## Calculated substitution energy and change in volume per atom of scandium-doped crystals

Values of substitution energy and change in volume per atom are given for 10 scandium-doped crystals. All were obtained from r2SCAN+D3(BJ) calculations performed with VASP 6.6.1.

```
crystal   crystal structure                      defect  substitution energy (eV)  change in volume (%)
VS2                P6_3/mmc  Sc-doped, cell of 24 atoms                    -0.003                   2.7
WMoS4                 P-6m2  Sc-doped, cell of 24 atoms                     0.133                   2.3
MoSeS                 P-6m2  Sc-doped, cell of 24 atoms                    -0.104                   2.2
TaSe2              P6_3/mmc  Sc-doped, cell of 24 atoms                    -1.251                   2.1
TiS3                 P2_1/m  Sc-doped, cell of 32 atoms                    -0.060                   1.6
Mo4Se5S3               P3m1  Sc-doped, cell of 36 atoms                    -0.291                   1.6
TiTe2             CdI2 type  Sc-doped, cell of 27 atoms                    -0.970                   1.4
HfTiS4                P-3m1  Sc-doped, cell of 24 atoms                    -0.344                   0.6
HfSnS4                 P3m1  Sc-doped, cell of 24 atoms                     0.863                  -1.6
HfNbS4                P-3m1  Sc-doped, cell of 24 atoms                     0.438                  -1.6
```

The substitution energy is highest for Sc-doped HfSnS4, at 0.863 eV, and lowest for Sc-doped TaSe2, at -1.251 eV. No clear relation between the substitution energy and the change in volume per atom is apparent in the table. The 3 crystals in the table that contain hafnium differ in mean substitution energy from the others: 0.319 eV compared with -0.364 eV.

The defects considered are neutral. Their energies are given with respect to exchange of atoms with the pure elements.